**Crystals that contain indium, calculated formation energy and mean nearest-neighbour distance**

This table gives 14 crystals that contain indium with their formation energy and mean nearest-neighbour distance, calculated in SevenNet 0.13.0 with SevenNet-0.

| crystal | structure | formation energy (eV/atom) | mean nearest-neighbour distance (Å) |
|---|---|---|---|
| Sc2AlInSi4O14 | C2 | −2.88 | 1.7149 |
| ScAl2InO6 | R3 | −2.76 | 1.9375 |
| In6AsPO8 | P23 | −1.19 | 2.0171 |
| Ga3In5O12 | P1 | −1.64 | 2.0374 |
| ScInN2 | Pmn2_1 | −0.82 | 2.1273 |
| LaIn2BiO6 | Pmn2_1 | −1.97 | 2.2172 |
| Sc6GaInN8 | C2/m | −1.46 | 2.2178 |
| GaInSbP | Pm | −0.17 | 2.5256 |
| MnAlInCu | P4mm | −0.07 | 2.6414 |
| AlGaIn2Sb4 | Cm | −0.13 | 2.7473 |
| NaInSe | P4/mmm | −0.47 | 2.8835 |
| Hf4Ta2In5 | C2/c | −0.05 | 2.9263 |
| Al3In | Cu3Au type | 0.16 | 3.0183 |
| In2Bi | P6/mmm | 0.02 | 3.2230 |

The formation energy of Al3In, 0.16 eV/atom, is the highest in the table. That of Sc2AlInSi4O14, −2.88 eV/atom, is the lowest. Crystals with a larger mean nearest-neighbour distance mostly have a higher formation energy, with some exceptions. Compare LaIn2BiO6 and In6AsPO8. LaIn2BiO6 has a larger mean nearest-neighbour distance (2.2172 Å vs 2.0171 Å), but its formation energy is lower: −1.97 eV/atom vs −1.19 eV/atom. The 5 crystals that contain oxygen have a mean formation energy of −2.09 eV/atom, the rest −0.33 eV/atom.